Crystals of space group P3m1 that contain tellurium: formation energy and lattice parameter a

Table contents: formation energy and lattice parameter a of 17 crystals of space group P3m1 that contain tellurium, from rVV10 calculations performed with the unnamed code. Mean atomic masses are derived from the formulae and do not result from the calculations.

| crystal | formation energy (eV/atom) | mean atomic mass (u) | a (Å) |
|---|---|---|---|
| TiTeS | −1.0362 | 69.2 | 3.62 |
| Ti4Te3Se3S2 | −0.8873 | 72.9 | 3.58 |
| Y2Ge2Te5 | −0.7620 | 106.8 | 4.29 |
| Ta2Nb2Te3Se2S3 | −0.7055 | 98.7 | 3.54 |
| Nb2WTe2Se2S2 | −0.5870 | 94.1 | 3.45 |
| In4TeSeS2 | −0.4736 | 91.2 | 4.12 |
| Ta3WTe3Se5 | −0.4540 | 125.4 | 3.54 |
| HfWTe2Se2 | −0.4479 | 129.2 | 3.71 |
| Ta2W2Te4SeS3 | −0.4250 | 117.9 | 3.46 |
| W2Sn2TeSeS6 | −0.3426 | 83.7 | 3.58 |
| TaSnTeSe3 | −0.3314 | 110.7 | 3.60 |
| NbW3Te4Se4 | −0.2753 | 122.6 | 3.51 |
| Re2WTe2Se2S2 | −0.1578 | 114.8 | 3.32 |
| AlGe2SbTe5 | −0.1550 | 103.6 | 4.22 |
| Ga3InGeTe7 | −0.1515 | 107.5 | 4.23 |
| WSnTe2Se2 | −0.0556 | 119.3 | 3.60 |
| MoSnTe4 | 0.0535 | 120.8 | 3.89 |

The data give no consistent trend linking mean atomic mass to lattice parameter a. The lattice parameter a averages 4.25 Å over the 3 entries that contain germanium and 3.61 Å over all other entries.

The lattice parameter a ranges from 3.32 Å for Re2WTe2Se2S2 to 4.29 Å for Y2Ge2Te5. Despite similar lattice parameter a (3.62 Å for TiTeS, 3.60 Å for WSnTe2Se2), the mean atomic mass differs markedly: 69.2 u against 119.3 u.

It is not established by these calculations that all listed crystals can be synthesised, and some of them exist only as models.